The table below lists the band gaps of 6 crystals with the wurtzite structure, which I calculated with rSCAN in GPAW. The geometries used here come from an earlier relaxation with r2SCAN, which is a different method. Unlike the other values, the mean atomic mass follows from the chemical formula and not from the calculations.

```
crystal  band gap (eV)  mean atomic mass (u)
RuAs               0.0                  88.0
InS                0.0                  73.4
SnC                1.2                  65.4
AlAs               2.1                  51.0
SiGe               0.7                  50.4
SiC                2.7                  20.0
```

If I compare two crystals from the table, the one with the higher mean atomic mass more often than not has the smaller band gap. I would point to SnC and SiGe as a case that goes against this. Although SnC has the higher mean atomic mass (65.4 u, compared with 50.4 u), its band gap (1.2 eV) is larger than that of SiGe (0.7 eV).